Films with (110) faces that contain nitrogen: calculated electron affinity, surface energy and minimum direct gap

Below are 6 films with (110) faces that contain nitrogen. Their electron affinity, surface energy and minimum direct gap come from r2SCAN+D3(BJ)-ATM calculations carried out in the unnamed plane-wave code.

| crystal | crystal structure | film | electron affinity (eV) | surface energy (J/m²) | minimum direct gap (eV) |
|---|---|---|---|---|---|
| ScInN2(110) | P4/mmm | 6.9 Å | 3.66 | 1.31 | 0.8 |
| HC2N3(110) | Cmc2_1 | 7.7 Å | 3.45 | 0.44 | 3.7 |
| Sc4InN5(110) | I4/mmm | 9.1 Å | 2.70 | 1.44 | 1.2 |
| Sc3InN4(110) | P4/mmm | 9.1 Å | 2.60 | 1.41 | 1.4 |
| NbN(110) | I4_1md | 17.5 Å | 2.46 | 3.23 | 0.4 |
| ScAlN2(110) | P4/mmm | 6.4 Å | 1.94 | 1.37 | 1.7 |

Comparing any two crystals, the one with the larger minimum direct gap usually has the lower surface energy. Sc3InN4(110) and ScInN2(110) go against this tendency: Sc3InN4(110) has the larger minimum direct gap (1.4 eV against 0.8 eV), yet its surface energy, 1.41 J/m², is higher than that of ScInN2(110), 1.31 J/m². The largest minimum direct gap belongs to HC2N3(110), at 3.7 eV. The smallest belongs to NbN(110), at 0.4 eV.